For 14 crystals that contain sodium, the formation energy and band gap below were calculated with r2SCAN in GPAW.

```
crystal,structure,formation energy (eV/atom),band gap (eV)
NaGaSi,P4/nmm,-0.07,0.00
NaSbS2,P4/mmm,-0.68,0.00
NaPb,CsCl type,-0.21,0.00
NaSb,rock salt,0.21,0.00
NaB,P6_3/mmc,0.05,0.00
Na4PtRuSb4,C2/m,-0.34,0.00
K2NaSb,P6_3mc,-0.52,0.75
Na4Se5S,Cm,-0.77,0.91
NaBC,P6_3/mmc,-0.14,1.37
NaSn2BiO6,P4/mmm,-1.60,2.64
Na2SrSiS4,P-42_1m,-1.42,3.39
NaLaZr2O6,P4/mmm,-3.44,3.72
NaLi3H4,Pmmm,-0.38,3.95
Na3ScBr4F2,I4/mmm,-2.36,3.96
```

Where the band gap is larger, the formation energy tends to be lower. NaBC breaks this tendency: its band gap is larger than that of NaSbS2 (1.37 eV against 0.00 eV), yet its formation energy is higher (−0.14 eV/atom against −0.68 eV/atom). Another exception follows from NaLi3H4 and Na4Se5S. Although NaLi3H4 has a larger band gap (3.95 eV, against 0.91 eV for Na4Se5S), its formation energy is higher: −0.38 eV/atom against −0.77 eV/atom. A near-equal band gap (3.95 eV against 3.96 eV) does not give NaLi3H4 and Na3ScBr4F2 a similar formation energy. It is −0.38 eV/atom for NaLi3H4 and −2.36 eV/atom for Na3ScBr4F2.